## Maximum shift of a host atom and defect formation energy for point defects in crystals that contain oxygen: calculated values

For 12 point defects in crystals that contain oxygen, the maximum shift of a host atom and defect formation energy were calculated with PBEsol, using the unnamed plane-wave code, and are collected in the following table.

| crystal | crystal structure | defect | max. shift of a host atom (Å) | defect formation energy (eV) |
|---|---|---|---|---|
| La2Ti2O7 | Fd-3m | La vacancy, cell of 43 atoms | 0.24 | 12.334 |
| SnO2 | P4_2/mnm | Sn vacancy, cell of 23 atoms | 0.10 | 7.252 |
| TiVO4 | P-42_1m | V vacancy, cell of 23 atoms | 0.29 | 6.950 |
| ZrHfO4 | Pc | O vacancy (site 2 of 4), cell of 23 atoms | 0.08 | 6.315 |
| BaSrTi2O6 | R3m | O vacancy (5-fold site), cell of 39 atoms | 0.17 | 5.301 |
| AlGa3O6 | R3 | O vacancy (site 1 of 2), cell of 39 atoms | 0.47 | 5.252 |
| TiO2 | P4_2/mnm | O vacancy, −1% biaxial strain in the (001) plane, cell of 47 atoms | 0.36 | 4.690 |
| CdHClO | P6_3mc | Cd interstitial, cell of 33 atoms | 2.24 | 2.209 |
| TiO | P-62m | C interstitial, cell of 37 atoms | 2.21 | 1.375 |
| Ba2CoO4 | Pnma | O interstitial, cell of 29 atoms | 0.66 | 0.288 |
| Ba2LuCu3O6 | P4/mmm | Lu interstitial, cell of 49 atoms | 0.75 | −0.666 |
| Ba2ScPbO6 | Fm-3m | C interstitial, cell of 31 atoms | 1.00 | −3.113 |

The highest defect formation energy in the table is found for the La vacancy in La2Ti2O7 (12.334 eV), and the lowest for the C interstitial in Ba2ScPbO6 (−3.113 eV). Where the defect formation energy is higher, the maximum shift of a host atom is mostly smaller. An exception is seen with the La vacancy in La2Ti2O7 and the O vacancy in ZrHfO4: the La vacancy in La2Ti2O7 has the higher defect formation energy (12.334 eV against 6.315 eV), yet its maximum shift of a host atom (0.24 Å) is larger than that of the O vacancy in ZrHfO4 (0.08 Å). The mean defect formation energy is 0.453 eV among the 4 crystals that contain barium and 5.797 eV among the others. All defects are neutral, and the energies given are for atoms exchanged with the pure elements.